In this table you will find 20 crystals that contain gallium. I computed their minimum direct gaps with evGW0@r2SCAN, running VASP 6.6.1. Before these calculations, the structures had been relaxed with another method, namely r2SCAN. One column differs from the others: the mean atomic mass is given by the formula, not by the calculations.

```
crystal             mean atomic mass (u)  minimum direct gap (eV)
Ga2O3 (C2/m)                        37.5                      4.8
GaAlN2 (R-3m)                       31.2                      4.6
LiGaSe2 (I-42d)                     58.7                      3.9
GaN (wurtzite)                      41.9                      3.5
Sc2GaInN4 (C2/m)                    41.3                      3.1
ScGaAg2S4 (I-42m)                   57.3                      3.0
YGaN2 (R-3m)                        46.7                      2.9
ScGa3C3 (P6_3/mmc)                  41.5                      2.6
AlGaAg2S4 (I-42m)                   55.1                      2.5
Ga2AsP (Cm)                         61.3                      2.2
Al3Ga2As4P (Imm2)                   55.1                      2.1
GaInCdO4 (R3m)                      51.6                      2.0
AlGa2As3 (I-4m2)                    65.2                      2.0
GaCu2BSe4 (I-4)                     65.4                      1.9
GaInN2 (R-3m)                       53.1                      1.5
Ga3SbAsP (Cm)                       72.8                      1.4
GaIn2AsP2 (Cm)                      72.7                      1.3
NaGaHg2Se3S (Cm)                    95.4                      1.2
Ga3In2As5 (Imm2)                    81.3                      0.9
GaAgHg2Se3S (Cm)                   106.0                      0.5
```

- If we sort the table by minimum direct gap, GaAgHg2Se3S comes at one end with 0.5 eV and Ga2O3 at the other with 4.8 eV.
- As a rough rule, the higher the mean atomic mass, the smaller the minimum direct gap, with some exceptions.
- Not every pair fits. For LiGaSe2 and ScGa3C3 the mean atomic mass is 58.7 u and 41.5 u, the minimum direct gap 3.9 eV and 2.6 eV, so LiGaSe2 has the larger minimum direct gap in spite of its higher mean atomic mass.

These calculations do not tell me whether all of these crystals can be made, and some of them exist only on paper.